Each of the 6 point defects in crystals that contain antimony in the table was calculated with PBEsol in the unnamed plane-wave code, and the rows give the resulting change in volume per atom and distance to the site's neighbours.

\begin{tabular}{lrrrr}
\hline
crystal & crystal structure & defect & change in volume (\%) & mean distance to neighbours (Å) \\
\hline
Ga6Sb3As2P & Cm & Si-doped, cell of 24 atoms & -2.777 & 2.3970 \\
AlSb & zinc blende & Ni-doped, cell of 54 atoms & -0.896 & 2.4774 \\
InSb & zinc blende & Au-doped, cell of 32 atoms & -1.350 & 2.6565 \\
Na2BiSbO4 & C2 & Cl-doped, cell of 32 atoms & 5.427 & 2.6798 \\
AlGaInSb3 & Cm & Se-doped, cell of 36 atoms & 0.162 & 2.6860 \\
EuZn2Sb2 & P-3m1 & In-doped, −2\% biaxial strain in the (0001) plane, cell of 30 atoms & 0.608 & 2.8200 \\
\hline
\end{tabular}

Of all crystals in the table, In-doped EuZn2Sb2 has the largest distance to the site's neighbours, at 2.8200 Å, and Si-doped Ga6Sb3As2P the smallest, at 2.3970 Å. The distance to the site's neighbours and the change in volume per atom move mostly in the same direction: a larger distance to the site's neighbours usually goes with a larger change in volume per atom. The distance to the site's neighbours of Au-doped InSb is larger than that of Ni-doped AlSb, 2.6565 Å compared with 2.4774 Å, and still its change in volume per atom is smaller: -1.350 % for Au-doped InSb, -0.896 % for Ni-doped AlSb.